### Volume per atom and density of crystals of four elements

Table of volume per atom and density for 7 crystals of four elements. The calculations were done in the chgnet package with CHGNet 0.3.0. For the mean atomic mass, the formula is all we need, so it isn't a result of the calculations.

```
crystal,structure,mean atomic mass (u),volume per atom (Å³),density (g/cm³)
Mg6Te2SeS3,P31m,48.0,27.1,2.9
RbMnCuS2,I-4m2,53.6,22.1,4.0
Cs2KInF6,Fm-3m,53.4,21.0,4.2
LaScAl2O6,I-42m,33.4,10.4,5.3
NaY2Zn8In,Pmm2,69.9,19.5,6.0
La2AlRuO6,P4/mmm,50.2,11.9,7.0
TiTa2NbO8,Immm,52.6,11.8,7.4
```

Of all crystals in the table, TiTa2NbO8 has the highest density (7.4 g/cm³) and Mg6Te2SeS3 the lowest density (2.9 g/cm³). In most cases the crystal with the larger volume per atom has the lower density. La2AlRuO6 and LaScAl2O6 don't fit this. The volume per atom of La2AlRuO6 is larger (11.9 Å³ vs. 10.4 Å³), but its density of 7.0 g/cm³ is higher than the 5.3 g/cm³ of LaScAl2O6. The higher density of La2AlRuO6 comes from heavier atoms: 50.2 u on average for La2AlRuO6, 33.4 u for LaScAl2O6. That outweighs its larger volume per atom, since density is mean atomic mass over volume per atom. Splitting the table: the 3 crystals that contain oxygen average 6.6 g/cm³ in density, the rest 4.3 g/cm³.